We calculate the density of states near the Fermi level and Fermi velocity of 9 crystals of space group R-3m with PBEsol, running FLEUR MaX-R8.1, and collect the results in this table. Before these calculations, we relax all crystal structures with r2SCAN. The formula alone fixes the mean atomic mass, so this column is not a calculated result.

| crystal | DOS within 0.2 eV of the Fermi level (states/eV per atom) | mean Fermi velocity (×10⁵ m/s) | mean atomic mass (u) |
|---|---|---|---|
| AgSn | 0.3 | 12.504 | 113.29 |
| MgSn | 0.3 | 12.066 | 71.51 |
| TiNbC2 | 0.3 | 6.120 | 41.20 |
| Sc2AsS | 0.4 | 6.094 | 49.22 |
| Sc2AsSe | 0.4 | 5.512 | 60.95 |
| Hg2SeS | 0.5 | 5.314 | 128.05 |
| Sc2AsTe | 0.5 | 4.658 | 73.11 |
| Sc2AsO | 0.4 | 4.356 | 45.21 |
| Y | 1.7 | 2.439 | 88.91 |

A higher density of states near the Fermi level generally goes with a lower Fermi velocity in this table. Hg2SeS breaks the pattern relative to Sc2AsO. Its density of states near the Fermi level is higher (0.5 states/eV per atom against 0.4 states/eV per atom), while its Fermi velocity is higher (5.314 ×10⁵ m/s against 4.356 ×10⁵ m/s).